Computed densities across crystals of space group R32

We ran PBEsol calculations in GPAW 26.7.0 for 8 crystals of space group R32, and the table shows the resulting densities. The mean atomic mass column needs no calculation of its own, since the formula fixes it.

| crystal | mean atomic mass (u) | density (g/cm³) |
|---|---|---|
| SrZrAl2O6 | 32.88 | 5.33 |
| LaYSc2O6 | 41.37 | 5.43 |
| MgSnO3 | 38.20 | 5.62 |
| MgHfAl2O6 | 35.28 | 6.20 |
| CaHfAl2O6 | 36.85 | 6.22 |
| SrHfAl2O6 | 41.61 | 6.76 |
| BaHfAl2O6 | 46.58 | 7.15 |
| Pb5Bi | 207.50 | 11.56 |

As a rule of thumb for this set, the higher the density, the higher the mean atomic mass, with some exceptions. The trend does not hold for MgHfAl2O6 and LaYSc2O6. MgHfAl2O6 has a higher density than LaYSc2O6 (6.20 g/cm³ and 5.43 g/cm³). Its mean atomic mass of 35.28 u is still lower than the 41.37 u of LaYSc2O6. The atoms in LaYSc2O6 take up 12.651 Å³ each and those in MgHfAl2O6 take up 9.441 Å³. That difference is what makes LaYSc2O6 less dense, even with its heavier atoms. In the series MgHfAl2O6 6.20 g/cm³, CaHfAl2O6 6.22 g/cm³, SrHfAl2O6 6.76 g/cm³, BaHfAl2O6 7.15 g/cm³, only one element changes, moving down its group, and the density rises at each step.